**Change in volume per atom and distance to the site's neighbours for a set of point defects in crystals that contain carbon**

This section collects change in volume per atom and distance to the site's neighbours for 13 point defects in crystals that contain carbon. The values are results of PBE calculations carried out with VASP 6.6.1.

| crystal | crystal structure | defect | change in volume (%) | mean distance to neighbours (Å) |
|---|---|---|---|---|
| Zr2CN | P4/mmm | 16.7% Hf | -0.70 | 2.333 |
| Ti2CN | Cmmm | 6.25% Sn | 2.19 | 2.201 |
| GeSn4C3 | P-43m | N-doped, cell of 32 atoms | -4.20 | 2.250 |
| HfSiC2 | R3m | Bi-doped, +2.25% biaxial strain in the (0001) plane, cell of 28 atoms | 1.27 | 2.297 |
| ZrHfC2 | R-3m | Mo-doped, cell of 28 atoms | -1.53 | 2.263 |
| TiAl3C3 | P6_3/mmc | P-doped, cell of 42 atoms | 2.56 | 2.355 |
| SnC | zinc blende | 12.5% B | 1.80 | 2.230 |
| HfC | zinc blende | In-doped, cell of 32 atoms | 0.34 | 2.300 |
| LiC6 | P6/mmm | B-doped, cell of 28 atoms | 1.51 | 1.504 |
| SiC | wurtzite | Bi-doped, cell of 36 atoms | 4.20 | 2.238 |
| Hf2VC3 | P2/m | 12.5% Sc | -0.15 | 2.346 |
| Hf2CO | R-3m | 25% N | -0.51 | 2.320 |
| MoSi7C8 | R3m | 3.12% N | -0.35 | 1.930 |

For these crystals, knowing the change in volume per atom says little about the distance to the site's neighbours. The change in volume per atom ranges from -4.20 % for N-doped GeSn4C3 to 4.20 % for Bi-doped SiC.